For 7 sheets that contain gallium, the band gap and energy above the bulk were computed with LDA, using SIESTA. The results are given in the table.

| crystal | form | band gap (eV) | energy above the bulk (J/m²) |
|---|---|---|---|
| GaInS2 | single layer | 2.230 | 0.24 |
| Ga2SeS | 2 layers | 1.771 | 0.21 |
| GaIn2Se3 | 2 layers | 1.153 | 0.23 |
| GaTe | 3 layers | 0.647 | 0.19 |
| GaCCl | 2 layers | 0.000 | 0.17 |
| GaCuI4 | 2 layers | 0.000 | 0.22 |
| GaSbTeSe2 | 2 layers | 0.000 | 0.37 |

Of all the crystals listed, GaSbTeSe2 has the highest energy above the bulk, at 0.37 J/m². The lowest value belongs to GaCCl, at 0.17 J/m². Sorting the table by energy above the bulk does not bring the band gap into any recognizable order. The 3 crystals that contain selenium have a mean energy above the bulk of 0.27 J/m², compared with 0.21 J/m² for the others.